For 10 crystals that contain boron, we calculated the Young's modulus, bulk modulus and volume per atom with SevenNet-l3i5, using SevenNet. The results are collected in the table below. The mean atomic mass in the table is not a calculated quantity. It follows directly from the chemical formula.

| crystal | Young's modulus (GPa) | mean atomic mass (u) | bulk modulus (GPa) | volume per atom (Å³) |
|---|---|---|---|---|
| TiV3Mn4B4 (Amm2) | 312 | 38.64 | 260.8 | 9.7 |
| CoWMoB2 (Cmmm) | 298 | 72.07 | 337.6 | 10.5 |
| Zr2Hf3B4N (R3m) | 240 | 77.52 | 194.3 | 13.8 |
| NbReB (Fmmm) | 235 | 96.64 | 315.1 | 12.7 |
| Fe3Ni5B4 (Pm) | 229 | 42.02 | 214.2 | 8.9 |
| MnCoB2 (I-4m2) | 225 | 33.87 | 243.0 | 8.0 |
| AlB2SbP2 (P3m1) | 140 | 38.72 | 84.7 | 16.3 |
| CeIr3B (Pm-3m) | 106 | 145.52 | 197.5 | 15.7 |
| BaSrLa2Cu2B2O10 (P4) | 97 | 45.08 | 101.9 | 13.1 |
| LaAl2B (P6_222) | 49 | 50.92 | 70.9 | 18.6 |

Crystals with a larger volume per atom mostly show a lower bulk modulus, although not every pair need follow this. The trend does not hold for CoWMoB2 and MnCoB2. Although the volume per atom of CoWMoB2 is larger (10.5 Å³ versus 8.0 Å³), its bulk modulus (337.6 GPa) is higher than that of MnCoB2 (243.0 GPa). NbReB and Fe3Ni5B4 form a further exception. At 12.7 Å³, NbReB has a larger volume per atom than Fe3Ni5B4, which reaches 8.9 Å³. Its bulk modulus, however, is higher than that of Fe3Ni5B4, with 315.1 GPa against 214.2 GPa. The volume per atom ranges from 8.0 Å³ for MnCoB2 to 18.6 Å³ for LaAl2B.